# Calculated outward shift of the neighbours, defect formation energy and maximum shift of a host atom of antimony vacancies

This entry records calculated outward shift of the neighbours, defect formation energy and maximum shift of a host atom for 12 antimony vacancies. All values were obtained with PBEsol as implemented in VASP.

| crystal | crystal structure | defect | mean outward shift of neighbours (Å) | defect formation energy (eV) | max. shift of a host atom (Å) |
|---|---|---|---|---|---|
| AlBSbN | R3m | Sb vacancy, cell of 27 atoms | -0.56 | 1.010 | 1.2 |
| AlIn2Sb3 | P3m1 | Sb vacancy (next to 1 Al and 3 In), cell of 23 atoms | -0.32 | 2.166 | 0.8 |
| InSbTe3 | – | Sb vacancy, sheet, cell of 19 atoms | -0.30 | 1.956 | 1.1 |
| Al5GaSb6 | Pm | Sb vacancy (site 6 of 6), cell of 23 atoms | -0.26 | 3.209 | 0.8 |
| Al2SbAs | C222 | Sb vacancy (site 1 of 2), cell of 23 atoms | -0.25 | 3.244 | 0.9 |
| Zr4GeSb7 | Pm | Sb vacancy (site 7 of 7), cell of 23 atoms | -0.09 | 1.371 | 0.3 |
| SbTeCl | – | Sb vacancy, sheet, cell of 35 atoms | -0.09 | 2.289 | 0.7 |
| MnNiSb | half-Heusler | Sb vacancy, cell of 23 atoms | 0.02 | 4.219 | 0.0 |
| RuSb2 | Pnnm | Sb vacancy, cell of 23 atoms | 0.07 | 3.448 | 0.3 |
| CdAuSb | half-Heusler | Sb vacancy, cell of 23 atoms | 0.08 | 1.039 | 0.2 |
| SrCu2Sb2 | P4/nmm | Sb vacancy (4-fold site), cell of 29 atoms | 0.09 | 0.829 | 0.2 |
| BSbO4 | I-4 | Sb vacancy, cell of 23 atoms | 0.49 | 10.641 | 0.7 |

The table does not suggest any clear connection between the defect formation energy and the outward shift of the neighbours. Only neutral defects are considered, and the pure elements serve as the reservoir for the atoms exchanged.